Table of mean nearest-neighbour distance, minimum direct gap, surface energy and electron affinity for films with (001) faces

Calculations with HSE06, performed in the unnamed plane-wave code, provide the mean nearest-neighbour distance, minimum direct gap, surface energy and electron affinity of 16 films with (001) faces, which are shown in the table.

```
crystal        crystal structure    film  mean nearest-neighbour distance (Å)  minimum direct gap (eV)  surface energy (J/m²)  electron affinity (eV)
Sr5TeSe4(001)               I4/m   6.3 Å                                3.096                     3.27                   0.32                   1.868
Ba2SrS3(001)                Immm  13.2 Å                                3.033                     3.03                   0.66                   1.304
LaAs2(001)                P2_1/c  20.3 Å                                2.666                     0.90                   1.00                   3.219
Sr2NF(001)                 Fd-3m  10.6 Å                                2.545                     1.64                   0.49                   1.266
BaTiS4(001)                 C2/c  11.1 Å                                2.308                     2.43                   0.24                   3.527
AlSiP3(001)                 Pnma   9.1 Å                                2.236                     1.15                   0.74                   4.757
Bi2SO2(001)                 Pnnm   5.7 Å                                2.234                     0.98                   0.77                   4.454
LaBiO4(001)                 C2/c   8.3 Å                                2.109                     2.42                   0.96                   4.390
SrGeF6(001)                Fm-3m  12.6 Å                                1.867                     8.17                   0.30                   2.263
Ag2SeO4(001)                Fddd  12.5 Å                                1.851                     2.61                   0.28                   4.870
ZnGeO3(001)                 Pnma   5.0 Å                                1.848                     3.42                   1.10                   4.316
ScVO4(001)                I4_1/a  13.2 Å                                1.777                     4.10                   0.52                   4.818
ZnMoO4(001)                 P2/c   4.9 Å                                1.777                     4.94                   0.30                   3.984
Ag2SO3(001)               P2_1/c   4.7 Å                                1.735                     4.26                   0.21                   2.911
SiO2(001)                 rutile   9.4 Å                                1.708                     4.52                   2.86                   3.365
GeN2(001)                   Pa-3   4.7 Å                                1.605                     3.06                   1.75                   3.305
```

The surface energy ranges from 0.21 J/m² for Ag2SO3(001) to 2.86 J/m² for SiO2(001). Knowing the surface energy of a crystal in this table does not allow a reliable guess at its minimum direct gap.